The table below covers 15 crystals of space group P-3m1 and gives the effective hole mass and mean nearest-neighbour distance of each. PBEsol calculations in VASP supply every value.

| crystal | hole mass (mₑ) | mean nearest-neighbour distance (Å) |
|---|---|---|
| LaLuO3 | 5.8 | 2.2933 |
| LaIn2AsO6 | 2.2 | 2.1587 |
| BaHfAs2O8 | 1.9 | 1.8207 |
| LaScAl2O6 | 1.7 | 1.9319 |
| YbGdAl2O6 | 1.2 | 1.9290 |
| InAlN2 | 0.9 | 2.0145 |
| Cs4CuIrC4 | 0.6 | 2.2102 |
| Rb4CuIrC4 | 0.6 | 2.1521 |
| Sr2HfSnS6 | 0.6 | 2.6498 |
| Ba3Nb2PbO9 | 0.6 | 2.1667 |
| Ba3Ta2PbO9 | 0.5 | 2.1778 |
| BaMg2As2 | 0.3 | 2.8224 |
| KLiCu2Te2 | 0.2 | 2.7732 |
| Si2Ge | 0.2 | 2.3634 |
| CaCd2P2 | 0.2 | 2.6718 |

As a rule, though not without exceptions, the effective hole mass is smaller where the mean nearest-neighbour distance is larger. LaLuO3 and InAlN2 run against this tendency: LaLuO3 has the larger mean nearest-neighbour distance (2.2933 Å against 2.0145 Å), yet its effective hole mass is larger (5.8 mₑ against 0.9 mₑ). LaIn2AsO6 and YbGdAl2O6 give another counterexample. Compared with YbGdAl2O6, LaIn2AsO6 shows a larger mean nearest-neighbour distance (2.1587 Å versus 1.9290 Å) together with a larger effective hole mass (2.2 mₑ versus 1.2 mₑ). The table's largest mean nearest-neighbour distance belongs to BaMg2As2 (2.8224 Å), its smallest to BaHfAs2O8 (1.8207 Å).